### Results for the distance to the site's neighbours, change in volume per atom and density of states near the Fermi level of point defects in crystals that contain ruthenium

The table lists the distance to the site's neighbours, change in volume per atom and density of states near the Fermi level of 6 point defects in crystals that contain ruthenium, calculated with LDA in the unnamed plane-wave code.

| crystal | crystal structure | defect | mean distance to neighbours (Å) | change in volume (%) | DOS within 0.4 eV of the Fermi level (states/eV per atom) |
|---|---|---|---|---|---|
| IrRu3O8 | P2/m | 6.25% N | 1.90 | 0.16 | 0.569 |
| Ru3OsB8 | Amm2 | Mn-doped, cell of 36 atoms | 2.11 | -1.18 | 0.225 |
| Al4RhRu3 | Im-3m | Cu-doped, cell of 32 atoms | 2.58 | -0.19 | 0.622 |
| RuSi | CsCl type | In-doped, cell of 32 atoms | 2.61 | 1.79 | 0.160 |
| Ru3Mo | P6_3/mmc | 16.7% V | 2.66 | -0.68 | 1.000 |
| La7PdRuTe2 | Cm | 16.7% Cl | 3.16 | -1.46 | 1.047 |

The extremes of the density of states near the Fermi level were 1.047 states/eV per atom for La7PdRuTe2 with 16.7% Cl and 0.160 states/eV per atom for In-doped RuSi. The change in volume per atom tended to fall as the density of states near the Fermi level rose. The tendency did not hold for Cu-doped Al4RhRu3 compared with Mn-doped Ru3OsB8: with a higher density of states near the Fermi level (0.622 states/eV per atom against 0.225 states/eV per atom), Cu-doped Al4RhRu3 had a larger change in volume per atom, -0.19 % against -1.18 %.